The table lists 15 films that contain carbon with their electron affinity, band gap and mean nearest-neighbour distance, calculated with PBEsol in GPAW 26.7.0.

```
crystal,crystal structure,film,electron affinity (eV),band gap (eV),mean nearest-neighbour distance (Å)
Si2Ge3C(11-20),P3m1,7.4 Å,4.669,0.000,2.148
WSiC2(11-20),P3m1,7.7 Å,4.764,0.000,1.891
Ca2Y2As2C(11-20),P-6m2,4.2 Å,2.825,0.156,2.554
In2CS(11-20),P3m1,5.7 Å,4.572,0.199,2.235
SiGe5C2(11-20),P3m1,7.2 Å,4.356,0.334,2.110
Si2PbC3(11-20),P3m1,6.6 Å,4.674,0.416,1.891
GeC5(11-20),P3m1,8.3 Å,4.437,0.433,1.569
Si2GeC(100),Pmn2_1,6.6 Å,4.473,0.515,1.980
Si3Ge2C(11-20),P3m1,3.6 Å,4.408,0.534,2.083
GeSnPbC(11-20),R3m,4.1 Å,4.027,0.542,2.252
Si2Ge2SnC(11-20),P3m1,3.8 Å,4.352,0.566,2.129
Si3Ge4C(11-20),P3m1,3.7 Å,4.203,0.624,2.166
Si4Ge2SnC3(11-20),P3m1,3.5 Å,4.158,0.774,1.932
AlInTeC(11-20),R3m,3.6 Å,4.142,0.926,2.173
KC(100),Immm,4.7 Å,0.779,2.850,2.074
```

The largest electron affinity in the table is found for WSiC2(11-20) (4.764 eV), the smallest for KC(100) (0.779 eV). The band gap and the electron affinity tend to move in opposite directions. Against the tendency, the electron affinity of Si3Ge2C(11-20) is larger than that of Ca2Y2As2C(11-20) (4.408 eV against 2.825 eV), although Si3Ge2C(11-20) has the larger band gap (0.534 eV against 0.156 eV). The tendency is also not followed by Si2GeC(100) when compared with SiGe5C2(11-20). Although a larger band gap is recorded for Si2GeC(100) (0.515 eV, against 0.334 eV for SiGe5C2(11-20)), its electron affinity of 4.473 eV is larger than that of SiGe5C2(11-20), which is 4.356 eV.